For 10 crystals that contain lithium, the minimum direct gaps were calculated with HSE06@PBE, using GPAW 26.7.0. The results are collected in the table that follows. Relaxation of the crystal structures preceded these calculations and was carried out with PBE. The mean atomic mass is included for reference. It depends only on the formula and not on any calculation.

| crystal | structure | minimum direct gap (eV) | mean atomic mass (u) |
|---|---|---|---|
| Li3Bi | Fm-3m | 1.57 | 57.45 |
| Na2LiGa3Se3S3 | P31m | 2.08 | 49.60 |
| LiInSe2 | I-42d | 2.33 | 69.93 |
| LiBeAs | P6_3/mmc | 2.50 | 30.29 |
| LiTlBr2 | P4/mmm | 2.85 | 92.78 |
| LiPbIO | C2/m | 3.33 | 89.26 |
| Li2AgF3 | C2/m | 4.11 | 29.79 |
| LiNO3 | R3m | 4.66 | 13.79 |
| LiAlF4 | R-3m | 9.04 | 18.32 |
| LiBO2 | I-42d | 9.24 | 12.44 |

- Of all the entries, LiBO2 shows the largest minimum direct gap and Li3Bi the smallest: 9.24 eV against 1.57 eV.
- Broadly speaking, minimum direct gap and mean atomic mass move in opposite directions in this table.
- One departure from the rule concerns LiTlBr2 and Li3Bi. Although LiTlBr2 has the larger minimum direct gap (2.85 eV, compared with 1.57 eV), its mean atomic mass of 92.78 u is higher than the 57.45 u of Li3Bi.
- The comparison of LiPbIO with Na2LiGa3Se3S3 yields a further exception. Here LiPbIO shows the larger minimum direct gap, 3.33 eV against 2.08 eV for Na2LiGa3Se3S3, and still its mean atomic mass is higher, namely 89.26 u rather than 49.60 u.